**Minimum optical phonon frequency, Young's modulus, maximum zone-centre phonon frequency without LO shift and mean nearest-neighbour distance in a set of crystals of space group C2/m**

The table lists the minimum optical phonon frequency, Young's modulus, maximum zone-centre phonon frequency without LO shift and mean nearest-neighbour distance of 7 crystals of space group C2/m, calculated with GFN1-xTB in tblite.

| crystal | min. optical phonon at Γ (cm⁻¹) | Young's modulus (GPa) | max. phonon at Γ, no LO shift (cm⁻¹) | mean nearest-neighbour distance (Å) |
|---|---|---|---|---|
| B3AsN2 | 129.1 | 195 | 1274 | 1.5702 |
| Ti5MoC6 | 159.8 | 348 | 601 | 2.1205 |
| ZrTi7N8 | 123.1 | 289 | 491 | 2.0473 |
| ZrTi5N6 | 124.9 | 289 | 476 | 2.0436 |
| Ti3SiS8 | 112.4 | 137 | 454 | 2.2867 |
| NbW6 | 86.3 | 369 | 255 | 2.7657 |
| LiAg3I4 | 38.7 | 47 | 248 | 3.0003 |

As a tendency, the minimum optical phonon frequency increases with the maximum zone-centre phonon frequency without LO shift, so crystals with a higher maximum zone-centre phonon frequency without LO shift mostly show a higher minimum optical phonon frequency. B3AsN2 goes against this tendency: its maximum zone-centre phonon frequency without LO shift is higher than that of Ti5MoC6 (1274 cm⁻¹ against 601 cm⁻¹), yet its minimum optical phonon frequency is lower (129.1 cm⁻¹ against 159.8 cm⁻¹). The minimum optical phonon frequency of Ti5MoC6, 159.8 cm⁻¹, is the highest value in the table, and that of LiAg3I4, 38.7 cm⁻¹, is the lowest.